### The maximum zone-centre phonon frequency without LO shift, mean nearest-neighbour distance and minimum optical phonon frequency of crystals that contain strontium

This table collects the calculated maximum zone-centre phonon frequency without LO shift, mean nearest-neighbour distance and minimum optical phonon frequency of 17 crystals that contain strontium. All values come from r2SCAN calculations carried out in the unnamed code.

| crystal | max. phonon at Γ, no LO shift (cm⁻¹) | mean nearest-neighbour distance (Å) | min. optical phonon at Γ (cm⁻¹) |
|---|---|---|---|
| BaSrTe2 (R-3m) | 133 | 3.41 | 78.2 |
| SrCd2Sb2 (P-3m1) | 136 | 2.99 | 44.8 |
| Sr6SeCN2 (P4/mmm) | 471 | 2.70 | -161.5 |
| Sr2CdSe2F2 (P-4m2) | 306 | 2.56 | 61.0 |
| SrCaO2 (R-3m) | 457 | 2.47 | 140.1 |
| SrCd3O4 (Pm-3m) | 449 | 2.41 | 97.7 |
| SrCa2O3 (Immm) | 539 | 2.33 | -191.1 |
| Sr2ZrNbO6 (P4/mmm) | 721 | 2.20 | 48.9 |
| SrNbO3 (cubic perovskite) | 608 | 2.19 | 98.5 |
| SrTiO3 (cubic perovskite) | 535 | 2.12 | -84.4 |
| Sr2TiO4 (I4/mmm) | 564 | 2.11 | 117.5 |
| Sr2CaGa3Ge3H3 (R3) | 1221 | 2.10 | 91.3 |
| Sr4GeSnO8 (C2/m) | 787 | 2.09 | 70.4 |
| Sr2ZnWO6 (I4/m) | 846 | 2.07 | 14.6 |
| SrCu2N2 (P2/m) | 692 | 2.04 | 71.4 |
| Sr2Nb2O7 (C2/m) | 868 | 1.96 | 86.3 |
| SrB6 (Pm-3m) | 1211 | 1.90 | 168.1 |

Of the crystals listed, BaSrTe2 has the largest mean nearest-neighbour distance (3.41 Å) and SrB6 the smallest mean nearest-neighbour distance (1.90 Å). On the whole, a higher maximum zone-centre phonon frequency without LO shift goes with a smaller mean nearest-neighbour distance. One departure from the tendency involves Sr2ZrNbO6 and Sr2TiO4. Although Sr2ZrNbO6 has the higher maximum zone-centre phonon frequency without LO shift of the two, at 721 cm⁻¹ against 564 cm⁻¹, its mean nearest-neighbour distance of 2.20 Å is larger than the 2.11 Å of Sr2TiO4. Imaginary phonon frequencies are recorded in the table as negative numbers. Any such value means that the structure is not stable in this form.